### Poisson's ratio, shear modulus and minimum optical phonon frequency for crystals of space group P6_3/mmc that contain oxygen

This table holds calculated Poisson's ratio, shear modulus and minimum optical phonon frequency for 15 crystals of space group P6_3/mmc that contain oxygen. The calculations used MACE-MPA-0 as implemented in MACE 0.3.16. Mean atomic mass: from the formula, not computed.

```json
[
  {"crystal": "KMgBO3", "Poisson's ratio": 0.3177, "shear modulus (GPa)": 38.76, "mean atomic mass (u)": 20, "min. optical phonon at Γ (cm⁻¹)": 113.89},
  {"crystal": "RbMgBO3", "Poisson's ratio": 0.3166, "shear modulus (GPa)": 37.24, "mean atomic mass (u)": 28, "min. optical phonon at Γ (cm⁻¹)": 86.40},
  {"crystal": "AlCuO2", "Poisson's ratio": 0.3082, "shear modulus (GPa)": 73.93, "mean atomic mass (u)": 31, "min. optical phonon at Γ (cm⁻¹)": 74.26},
  {"crystal": "LiYO2", "Poisson's ratio": 0.3850, "shear modulus (GPa)": 23.01, "mean atomic mass (u)": 32, "min. optical phonon at Γ (cm⁻¹)": 16.20},
  {"crystal": "ScZn4AlO7", "Poisson's ratio": 0.3395, "shear modulus (GPa)": 55.56, "mean atomic mass (u)": 34, "min. optical phonon at Γ (cm⁻¹)": 26.15},
  {"crystal": "CuScO2", "Poisson's ratio": 0.3664, "shear modulus (GPa)": 40.79, "mean atomic mass (u)": 35, "min. optical phonon at Γ (cm⁻¹)": 40.40},
  {"crystal": "AlInCu2O5", "Poisson's ratio": 0.4087, "shear modulus (GPa)": 28.67, "mean atomic mass (u)": 39, "min. optical phonon at Γ (cm⁻¹)": 29.23},
  {"crystal": "Mg2In2O5", "Poisson's ratio": 0.3465, "shear modulus (GPa)": 41.86, "mean atomic mass (u)": 40, "min. optical phonon at Γ (cm⁻¹)": 39.94},
  {"crystal": "GaCuO2", "Poisson's ratio": 0.3286, "shear modulus (GPa)": 50.71, "mean atomic mass (u)": 41, "min. optical phonon at Γ (cm⁻¹)": 46.87},
  {"crystal": "ScInO3", "Poisson's ratio": 0.3261, "shear modulus (GPa)": 55.64, "mean atomic mass (u)": 42, "min. optical phonon at Γ (cm⁻¹)": 67.31},
  {"crystal": "GaInO3", "Poisson's ratio": 0.3087, "shear modulus (GPa)": 70.37, "mean atomic mass (u)": 47, "min. optical phonon at Γ (cm⁻¹)": 81.27},
  {"crystal": "In2Cu2O5", "Poisson's ratio": 0.4047, "shear modulus (GPa)": 25.44, "mean atomic mass (u)": 49, "min. optical phonon at Γ (cm⁻¹)": -173.42},
  {"crystal": "Zn2In2O5", "Poisson's ratio": 0.3536, "shear modulus (GPa)": 44.02, "mean atomic mass (u)": 49, "min. optical phonon at Γ (cm⁻¹)": 34.62},
  {"crystal": "InCuO2", "Poisson's ratio": 0.3662, "shear modulus (GPa)": 32.05, "mean atomic mass (u)": 53, "min. optical phonon at Γ (cm⁻¹)": 32.97},
  {"crystal": "LuAuO2", "Poisson's ratio": 0.3544, "shear modulus (GPa)": 42.51, "mean atomic mass (u)": 101, "min. optical phonon at Γ (cm⁻¹)": 35.30}
]
```

Of all entries, AlInCu2O5 shows the highest Poisson's ratio (0.4087) and AlCuO2 the lowest Poisson's ratio (0.3082). A higher Poisson's ratio mostly goes with a lower minimum optical phonon frequency in this table.

CuScO2 runs against this: its Poisson's ratio is higher than that of ScZn4AlO7 (0.3664 against 0.3395), yet its minimum optical phonon frequency is higher (40.40 cm⁻¹ against 26.15 cm⁻¹). Likewise, KMgBO3 has a higher Poisson's ratio than AlCuO2 (0.3177, 0.3082), and still its minimum optical phonon frequency of 113.89 cm⁻¹ is higher than the 74.26 cm⁻¹ found for AlCuO2. The Poisson's ratio of AlInCu2O5 and of In2Cu2O5 is almost equal, 0.4087 against 0.4047. The minimum optical phonon frequency is not: 29.23 cm⁻¹ against -173.42 cm⁻¹. AlCuO2 0.3082, GaCuO2 0.3286, InCuO2 0.3662: one element replaced down the group, the Poisson's ratio up at each step. The table lists phonon frequencies, with imaginary ones written as negative numbers. A single imaginary frequency is enough to show that the structure is not stable in this form.